For 14 films with (110) faces, the minimum direct gap, electron affinity and ionisation energy were calculated with r2SCAN+D3(BJ) using VASP, and the results are gathered in the following table. Before these calculations were carried out, the crystal structures had been relaxed with a different method, PBEsol.

| crystal | crystal structure | film | minimum direct gap (eV) | electron affinity (eV) | ionisation energy (eV) |
|---|---|---|---|---|---|
| HgSe(110) | zinc blende | 10.9 Å | 0.542 | 4.899 | 5.4 |
| InN(110) | zinc blende | 10.6 Å | 0.628 | 4.782 | 5.4 |
| InAs(110) | zinc blende | 12.9 Å | 0.911 | 4.192 | 5.1 |
| BAs(110) | – | 12 Å, As at the surface | 1.542 | 4.893 | 5.3 |
| InP(110) | – | 8 Å, P at the surface | 1.667 | 3.850 | 5.5 |
| AlAs(110) | – | 14 Å, As at the surface | 1.673 | 4.492 | 5.6 |
| BP(110) | zinc blende | 12.8 Å | 1.775 | 5.046 | 5.7 |
| Ga3AsP2(110) | Cmc2_1 | 11.4 Å | 1.969 | 3.850 | 5.5 |
| MgS(110) | rock salt | 9.2 Å | 2.015 | 3.119 | 5.1 |
| CuI(110) | zinc blende | 10.6 Å | 2.046 | 2.759 | 4.8 |
| SiO2(110) | C222_1 | 13.1 Å | 2.604 | 4.637 | 7.2 |
| AlP(110) | zinc blende | 3.9 Å | 2.811 | 3.685 | 6.3 |
| CdCN2(110) | I-42d | 3.4 Å | 3.563 | 2.687 | 5.6 |
| CaCl2(110) | fluorite | 11.7 Å | 5.135 | 1.460 | 6.5 |

Within this set, CaCl2(110) has the largest minimum direct gap, at 5.135 eV, whereas HgSe(110) has the smallest minimum direct gap, at 0.542 eV. Looking across the table, the electron affinity is mostly smaller where the minimum direct gap is larger, even if this does not hold for every pair of crystals. The comparison between BP(110) and InAs(110) does not fit this picture. The minimum direct gap of BP(110) is 1.775 eV, larger than the 0.911 eV of InAs(110), but the electron affinity of BP(110) is larger, at 5.046 eV compared with 4.192 eV. Another case runs against the trend. Although the minimum direct gap of SiO2(110) is larger than that of InP(110) (2.604 eV versus 1.667 eV), the electron affinity of SiO2(110) is larger, at 4.637 eV compared with 3.850 eV.